We take 12 crystals of space group P4/mmm and compare their Fermi velocity and Debye temperature, calculated with PBEsol using GPAW. No calculation is needed for the mean atomic mass, since the formula fixes it.

| crystal | mean atomic mass (u) | mean Fermi velocity (×10⁵ m/s) | elastic Debye temperature (K) |
|---|---|---|---|
| Ag3Au | 130.15 | 11.66 | 214.6 |
| ZrNbCN | 52.54 | 7.91 | 732.1 |
| CdPbS2 | 95.93 | 6.38 | 247.4 |
| ZrZn2In | 84.20 | 6.14 | 366.1 |
| InCuPt2 | 142.13 | 6.14 | 286.2 |
| Pb2SbF | 138.79 | 5.52 | 174.2 |
| CuPt | 129.31 | 4.17 | 293.3 |
| AlCo2Mo | 60.20 | 3.79 | 599.0 |
| Mn2ZnAl | 50.56 | 3.72 | 483.3 |
| AgRu3 | 102.77 | 3.70 | 426.8 |
| CoNiSn2 | 88.76 | 3.68 | 205.1 |
| TiNbRu2 | 85.73 | 3.46 | 418.8 |

As the Debye temperature goes up, the mean atomic mass mostly goes down. Take InCuPt2 and CoNiSn2: the Debye temperature is higher for InCuPt2 (286.2 K against 205.1 K), but the mean atomic mass is higher (142.13 u against 88.76 u). The Debye temperature spans from Pb2SbF, at 174.2 K, to ZrNbCN, at 732.1 K.